## Defect formation energy and outward shift of the neighbours of point defects in crystals that contain antimony

The table below lists the defect formation energy and outward shift of the neighbours of 15 point defects in crystals that contain antimony, calculated with MACE-MPA-0 in MACE 0.3.16.

| crystal | crystal structure | defect | defect formation energy (eV) | mean outward shift of neighbours (Å) |
|---|---|---|---|---|
| Al2SbAs | Cm | Sb-on-Al antisite (site 4 of 6), cell of 24 atoms | 1.29 | 0.189 |
| MgCuSb | I-4m2 | Sb vacancy, −1.5% biaxial strain in the (001) plane, cell of 23 atoms | 2.34 | 0.088 |
| Ru2SbP | Pmn2_1 | P vacancy, cell of 31 atoms | 3.11 | 0.079 |
| BaSrSb4O12 | P2/m | O vacancy (site 3 of 4), cell of 35 atoms | 4.08 | 0.065 |
| Ga2SbP | R3m | Ga-on-P antisite, cell of 28 atoms | 0.90 | 0.038 |
| Ga4Sb2AsP | P3m1 | Ga-on-P antisite, cell of 32 atoms | 1.02 | 0.037 |
| GaInSbP | P3m1 | In-on-Sb antisite, cell of 36 atoms | 0.98 | -0.018 |
| Al2InSb3 | P3m1 | In-on-Sb antisite (next to 1 Al and 3 In), cell of 24 atoms | 1.11 | -0.019 |
| Ga2InSbAs2 | P3m1 | Ga-on-As antisite (next to 3 Ga and 1 In), cell of 24 atoms | 0.86 | -0.049 |
| SrTiNi2Sb2 | R3m | Ni-on-Sb antisite (4-fold site), cell of 24 atoms | 2.51 | -0.096 |
| Ag5HgSbO6 | P-31c | Sb-on-Ag antisite (3-fold site), cell of 26 atoms | -0.55 | -0.122 |
| BiSb3Te3Se3 | – | Se vacancy (next to 2 Bi and 4 Sb), sheet, cell of 19 atoms | 1.50 | -0.123 |
| Al3SbAs2 | P3m1 | Al vacancy (site 3 of 6), cell of 47 atoms | 2.41 | -0.231 |
| AlGaSbAs | Pm | Sb vacancy (site 2 of 2), cell of 31 atoms | 2.07 | -0.360 |
| Al2Ga2Sb3P | R3m | P vacancy, cell of 31 atoms | 1.87 | -0.435 |

Of all the crystals listed, the Sb-on-Al antisite in Al2SbAs comes out with the largest outward shift of the neighbours (0.189 Å), while the P vacancy in Al2Ga2Sb3P has the smallest (-0.435 Å). In this table, the outward shift of the neighbours and the defect formation energy show no clear relation. The Sb-on-Ag antisite in Ag5HgSbO6 and the Se vacancy in BiSb3Te3Se3 have nearly the same outward shift of the neighbours (-0.122 Å and -0.123 Å) but clearly different defect formation energies (-0.55 eV and 1.50 eV). The defects carry no charge, and the energies assume atoms are exchanged with the pure elements.